The following densities of states near the Fermi level of 14 crystals that contain silicon come from calculations I ran in VASP with revTPSS. Structural relaxation was done separately, with r2SCAN, before these runs. Note on the table: the mean atomic mass is taken from the formula and is not a calculated quantity.

| crystal | structure | mean atomic mass (u) | DOS within 0.2 eV of the Fermi level (states/eV per atom) |
|---|---|---|---|
| Ni2SiGe | Pmc2_1 | 54.53 | 0.293 |
| V3Si | Pm-3n | 45.23 | 1.516 |
| CoIrSi | P6_3/mmc | 93.08 | 0.649 |
| HfNi2Si2 | I4/mmm | 70.41 | 0.519 |
| PdPt3Si2Ge2 | Pm | 111.64 | 0.263 |
| HfWSiGe | P2_1/m | 115.76 | 0.432 |
| Pt2SiGe | Pmc2_1 | 122.72 | 0.245 |
| PdPtSi2 | Pmc2_1 | 89.42 | 0.245 |
| Co3NiSi3Ge | Pm | 49.05 | 0.365 |
| ZrTiTa2Si4 | Pmm2 | 76.67 | 0.489 |
| SiGe2 | P6_3/mmc | 57.78 | 0.430 |
| Pd2SiGe | Pmc2_1 | 78.39 | 0.288 |
| Pd2Ir3RuSi3 | Amm2 | 108.31 | 0.704 |
| CoNiIrSi6 | P3m1 | 53.15 | 0.240 |

At the top end of density of states near the Fermi level is V3Si with 1.516 states/eV per atom. At the bottom end is CoNiIrSi6 with 0.240 states/eV per atom. For these crystals, density of states near the Fermi level and mean atomic mass appear unrelated. I find a mean density of states near the Fermi level of 0.331 states/eV per atom for the 7 crystals that contain germanium and of 0.623 states/eV per atom for the remainder.